# A table of calculated band gaps for crystals that contain oxygen

Calculations with revPBE in GPAW gave the band gaps for 18 crystals that contain oxygen, which are tabulated below. The calculations were carried out on structures relaxed with LDA. The column for mean atomic mass followed from the composition alone and did not depend on the calculations.

```
crystal,mean atomic mass (u),band gap (eV)
VO2 (rutile),28,0.00
CuAuO (Cmme),92,0.19
W3MoO12 (I4mm),52,0.43
Nb2O5 (I4/mmm),38,1.09
ZrTiMn2O6 (R3),34,1.15
NbAlO4 (Cmmm),31,1.54
BaTiO3 (cubic perovskite),47,1.89
Mg2CdO3 (P-3m1),35,2.36
LiNbO3 (R-3c),30,2.67
ZrO2 (fluorite),41,3.29
LiGaO2 (Pna2_1),27,3.75
ZrO2 (I4_1/amd),41,3.78
HfSiN2O (Cc),50,4.00
SrCaHf2O6 (Imm2),58,4.15
Ca2TaAlO6 (I4/m),38,4.16
LuAlO3 (R32),50,4.40
LiGaO2 (R-3m),27,4.56
ScAlO3 (R32),24,4.56
```

No clear relation between the band gap and the mean atomic mass was found in this table.

It is known that band gaps from revPBE tend to be smaller than measured band gaps.